**A comparison of crystals that contain silicon by volume per atom and density**

My calculations with SG4 in VASP 6.6.1 gave the volume per atom and density of the 12 crystals that contain silicon shown in the table. The column with the mean atomic mass only depends on the formula, so it is not a calculated result.

| crystal | structure | mean atomic mass (u) | volume per atom (Å³) | density (g/cm³) |
|---|---|---|---|---|
| SiSn | P-3m1 | 73 | 26.671 | 4.570 |
| BaSi2 | CdI2 type | 64 | 24.120 | 4.440 |
| MgGa2SiAs4 | Aem2 | 61 | 22.929 | 4.449 |
| MgGa2SiAs4 | I-4 | 61 | 22.928 | 4.450 |
| CuSiP2 | I-42d | 38 | 17.384 | 3.668 |
| Cu2SiS3 | Cmc2_1 | 42 | 16.990 | 4.094 |
| Si2SnO6 | C222 | 30 | 16.287 | 3.069 |
| SiO2 | P6_222 | 20 | 13.830 | 2.405 |
| Cu2HgSiO4 | Pmn2_1 | 52 | 11.829 | 7.366 |
| CdCu2SiO4 | Pmn2_1 | 41 | 11.731 | 5.867 |
| ZrSiO4 | I4_1/amd | 31 | 10.903 | 4.653 |
| Si3N4 | P6_3/m | 20 | 10.408 | 3.197 |

When I compared the mean atomic mass with the volume per atom, a higher mean atomic mass was most of the time linked to a larger volume per atom. For Cu2HgSiO4 and CuSiP2, the relation is reversed. The mean atomic mass of Cu2HgSiO4 is higher (52 u against 38 u), but its volume per atom is smaller (11.829 Å³ against 17.384 Å³). A further exception in my data is CdCu2SiO4 compared with Si2SnO6. Although the mean atomic mass of CdCu2SiO4 is higher (41 u, against 30 u for Si2SnO6), its volume per atom is smaller, at 11.731 Å³ compared with 16.287 Å³.